For 11 crystals of space group Imm2, the density of states near the Fermi level, volume per atom and formation energy were calculated with PBEsol using the unnamed code, and the results are collected in the table below. Unlike the other columns, the mean atomic mass requires no calculation, as it is fixed by the formula.

```
crystal	DOS within 0.2 eV of the Fermi level (states/eV per atom)	volume per atom (Å³)	formation energy (eV/atom)	mean atomic mass (u)
NiPtMo	0.667	13.47	-0.272	117
Pd3Rh5Mo	1.002	13.95	-0.083	103
CrPd3Rh5	1.140	13.60	0.002	98
Ni4BiAs3	0.426	15.01	-0.249	84
ZrHf2CN2	0.265	11.84	-1.643	81
Si2Ge3Pb	0.078	24.11	0.142	80
Mn3FeNiPd3	0.820	13.46	0.018	75
Ga2SbAsP2	0.156	22.32	-0.065	66
Zr3HfN4	0.257	11.69	-1.879	64
Ti2NbMoN2	0.863	12.51	-1.056	52
VMoN2	0.463	9.14	-0.975	44
```

As a rule, though not in every case, the volume per atom is larger where the formation energy is higher. The tendency does not hold for Mn3FeNiPd3 and Ni4BiAs3. The formation energy is 0.018 eV/atom for Mn3FeNiPd3 and −0.249 eV/atom for Ni4BiAs3, while the volume per atom is 13.46 Å³ and 15.01 Å³ respectively, so the volume per atom of Mn3FeNiPd3 is smaller. At 0.142 eV/atom, the formation energy of Si2Ge3Pb is the highest in the set. At the other end, Zr3HfN4 has a formation energy of −1.879 eV/atom.